### Electron affinity, mean nearest-neighbour distance and band gap for a set of sheets that contain molybdenum

Below, 6 sheets that contain molybdenum are listed together with their electron affinity, mean nearest-neighbour distance and band gap. All values were obtained from calculations with vdW-DF-C09 in SIESTA.

```json
[
  {"crystal": "WMoSe4", "form": "single layer", "electron affinity (eV)": 3.926, "mean nearest-neighbour distance (Å)": 2.5496, "band gap (eV)": 1.575},
  {"crystal": "MoTe2", "form": "3 layers", "electron affinity (eV)": 4.057, "mean nearest-neighbour distance (Å)": 2.7407, "band gap (eV)": 0.827},
  {"crystal": "MoSe2", "form": "3 layers", "electron affinity (eV)": 4.170, "mean nearest-neighbour distance (Å)": 2.5471, "band gap (eV)": 0.983},
  {"crystal": "ZnMoO4", "form": "2 layers", "electron affinity (eV)": 5.145, "mean nearest-neighbour distance (Å)": 1.8474, "band gap (eV)": 2.608},
  {"crystal": "MoSnO5", "form": "2 layers", "electron affinity (eV)": 5.962, "mean nearest-neighbour distance (Å)": 1.8863, "band gap (eV)": 2.128},
  {"crystal": "MoO3", "form": "single layer", "electron affinity (eV)": 6.949, "mean nearest-neighbour distance (Å)": 1.7784, "band gap (eV)": 1.416}
]
```

As a rule, crystals whose electron affinity is larger have a smaller mean nearest-neighbour distance. One departure is seen for MoTe2, whose electron affinity of 4.057 eV is larger than the 3.926 eV of WMoSe4, while its mean nearest-neighbour distance of 2.7407 Å is larger than the 2.5496 Å of WMoSe4.